The numbers in this table are calculated, not measured: maximum gap near the Fermi level and distance to the site's neighbours for 10 point defects in crystals that contain arsenic, from r2SCAN runs in VASP 6.6.1.

| crystal | crystal structure | defect | max. gap near the Fermi level (eV) | mean distance to neighbours (Å) |
|---|---|---|---|---|
| Ca4As2O | I4/mmm | 25% Sn | 1.2 | 3.260 |
| Ga2In2AsP3 | Cmm2 | Te-doped, cell of 32 atoms | 0.9 | 2.770 |
| AlIn2As3 | P3m1 | Se-doped, cell of 48 atoms | 0.5 | 2.738 |
| Al4GaInAs6 | C222 | Sn-doped, cell of 24 atoms | 0.9 | 2.628 |
| Li4Zn4As3P | P-43m | Si-doped, cell of 24 atoms | 1.0 | 2.497 |
| Al3AsP2 | Imm2 | 20% S | 1.9 | 2.438 |
| BAs | zinc blende | Bi-doped, cell of 54 atoms | 1.3 | 2.254 |
| Al5GaAs2P4 | Cm | 12.5% C | 1.7 | 2.006 |
| Rb2Al2As2O7 | Imm2 | 7.14% N | 2.2 | 1.839 |
| ScAsO4 | I4_1/amd | 25% Si | 4.3 | 1.629 |

The distance to the site's neighbours runs from 1.629 Å for ScAsO4 with 25% Si up to 3.260 Å for Ca4As2O with 25% Sn. On the whole, crystals with a larger distance to the site's neighbours have a smaller maximum gap near the Fermi level, though not every pair follows this.

Ca4As2O with 25% Sn and Sn-doped Al4GaInAs6 don't fit this. The distance to the site's neighbours of Ca4As2O with 25% Sn is larger (3.260 Å vs. 2.628 Å), but its maximum gap near the Fermi level of 1.2 eV is larger than the 0.9 eV of Sn-doped Al4GaInAs6. The 3 crystals that contain indium have a mean distance to the site's neighbours of 2.712 Å. For the others the mean is 2.275 Å.